# A computational survey of density and band gap in crystals that contain sulfur

The density and band gap of 17 crystals that contain sulfur were determined by HSE06 calculations in VASP 6.6.1 and are presented below.

```json
[
  {"crystal": "Mg4Se3S (P-43m)", "density (g/cm³)": 3.0, "band gap (eV)": 3.7},
  {"crystal": "Ba2SO (P-3m1)", "density (g/cm³)": 5.2, "band gap (eV)": 3.2},
  {"crystal": "Sn2SO3 (R-3m)", "density (g/cm³)": 5.3, "band gap (eV)": 3.2},
  {"crystal": "Ba2SO (Pnnm)", "density (g/cm³)": 4.9, "band gap (eV)": 3.1},
  {"crystal": "In2S3 (Cc)", "density (g/cm³)": 4.0, "band gap (eV)": 2.7},
  {"crystal": "LaAuS2 (Pnnm)", "density (g/cm³)": 6.4, "band gap (eV)": 2.4},
  {"crystal": "HfCdCu2S4 (I-42m)", "density (g/cm³)": 5.3, "band gap (eV)": 2.4},
  {"crystal": "Ca2TeS (R-3m)", "density (g/cm³)": 3.6, "band gap (eV)": 2.2},
  {"crystal": "CdS (P6_3mc)", "density (g/cm³)": 4.7, "band gap (eV)": 2.1},
  {"crystal": "GaCd2AgS4 (I-42m)", "density (g/cm³)": 4.7, "band gap (eV)": 2.1},
  {"crystal": "HfS2 (Pca2_1)", "density (g/cm³)": 6.9, "band gap (eV)": 2.0},
  {"crystal": "CuAg5As2S8 (C2)", "density (g/cm³)": 4.7, "band gap (eV)": 1.6},
  {"crystal": "CdAg2SnS4 (Pmn2_1)", "density (g/cm³)": 4.8, "band gap (eV)": 1.5},
  {"crystal": "Zr2HfTiS4O4 (C2)", "density (g/cm³)": 4.6, "band gap (eV)": 1.5},
  {"crystal": "Pb2TeS (R-3m)", "density (g/cm³)": 7.9, "band gap (eV)": 0.9},
  {"crystal": "Pb2SeS (P4/nmm)", "density (g/cm³)": 7.8, "band gap (eV)": 0.8},
  {"crystal": "SrBi2S6 (P-31m)", "density (g/cm³)": 4.6, "band gap (eV)": 0.8}
]
```

A comparison of the density with the band gap yields no discernible pattern across this set. The highest density in the table, 7.9 g/cm³, belongs to Pb2TeS, and the lowest, 3.0 g/cm³, to Mg4Se3S.